The table below lists the Fermi velocity and density of states near the Fermi level I have calculated so far for 7 crystals of the CsCl type that contain platinum, using LDA in Elk 10.4.9. The starting point was a set of structures relaxed earlier with r2SCAN. Unlike the other columns, the mean atomic mass needs no calculation beyond the formula.

```
crystal  mean Fermi velocity (×10⁵ m/s)  DOS within 0.2 eV of the Fermi level (states/eV per atom)  mean atomic mass (u)
AlPt                              9.399                                                        0.3                 111.0
GaPt                              7.664                                                        0.4                 132.4
ZrPt                              5.420                                                        1.0                 143.2
NbPt                              4.486                                                        1.5                 144.0
TiPt                              3.949                                                        1.4                 121.5
AgPt                              3.126                                                        1.2                 151.5
CuPt                              2.894                                                        1.3                 129.3
```

I see a general tendency for a higher Fermi velocity to go with a lower density of states near the Fermi level. The trend does not hold for NbPt and AgPt. Although the Fermi velocity of NbPt is higher (4.486 ×10⁵ m/s compared with 3.126 ×10⁵ m/s), its density of states near the Fermi level of 1.5 states/eV per atom is higher than the 1.2 states/eV per atom of AgPt. The Fermi velocity ranges from 2.894 ×10⁵ m/s for CuPt to 9.399 ×10⁵ m/s for AlPt.